Worked example: longitudinal speed of sound, lattice parameter a, bulk modulus and band gap of crystals with the cubic perovskite structure

The table below lists the longitudinal speed of sound, lattice parameter a, bulk modulus and band gap of 8 crystals with the cubic perovskite structure, all calculated with revPBE in SIESTA 5.4.2.

```
crystal  longitudinal speed of sound (km/s)  a (Å)  bulk modulus (GPa)  band gap (eV)
SnSiO3                                 7.63  3.738              201.56            0.5
GeSiO3                                 8.33  3.634              196.53            2.6
CaSiO3                                 9.77  3.638              191.49            3.0
SiPbO3                                 6.15  3.778              180.90            0.9
BaTaO3                                 5.78  4.142              166.45            0.0
LaScO3                                 7.00  4.098              150.92            2.9
BaZrO3                                 6.60  4.251              139.83            3.1
ScInO3                                 5.85  4.088              118.41            0.0
```

The lattice parameter a and the longitudinal speed of sound tend to move in opposite directions in this table, although not without exception. Compared with SiPbO3, LaScO3 has the larger lattice parameter a (4.098 Å against 3.778 Å), yet its longitudinal speed of sound of 7.00 km/s is higher than the 6.15 km/s of SiPbO3.

The highest longitudinal speed of sound in this table is that of CaSiO3, 9.77 km/s, while the lowest is that of BaTaO3, 5.78 km/s. The 4 crystals that contain silicon have a mean longitudinal speed of sound of 7.97 km/s, while the rest have a mean of 6.31 km/s.